# Calculated density and volume per atom for crystals of space group Cmmm

Calculations with PBE in the unnamed code gave density and volume per atom for 10 crystals of space group Cmmm, as tabulated below. Mean atomic mass comes directly from the chemical formula, not from the calculations.

| crystal | mean atomic mass (u) | density (g/cm³) | volume per atom (Å³) |
|---|---|---|---|
| RbH3 | 22.1 | 2.2 | 17.1 |
| TlBr3 | 111.0 | 4.0 | 46.2 |
| CsH5 | 23.0 | 3.0 | 12.8 |
| ScBSbP3 | 45.1 | 3.2 | 23.5 |
| Sb | 121.8 | 6.6 | 30.4 |
| CaSi2N2 | 24.9 | 1.9 | 21.2 |
| Si3Sb2Te | 75.9 | 5.0 | 25.1 |
| Co2Si | 48.7 | 5.4 | 15.0 |
| In | 114.8 | 6.7 | 28.5 |
| La2ZrO3 | 69.5 | 3.5 | 32.6 |

The table shows a tendency for mean atomic mass to be higher where density is higher. The tendency does not hold for Co2Si and TlBr3. With density values of 5.4 g/cm³ and 4.0 g/cm³, the mean atomic mass of Co2Si is lower: 48.7 u against 111.0 u.

Although the atoms of TlBr3 are heavier than those of Co2Si, TlBr3 is the less dense crystal. Its atoms take up more room, 46.2 Å³ against 15.0 Å³ per atom, and this outweighs the higher mass. At the top of the density range is In with 6.7 g/cm³. At the bottom is CaSi2N2 with 1.9 g/cm³.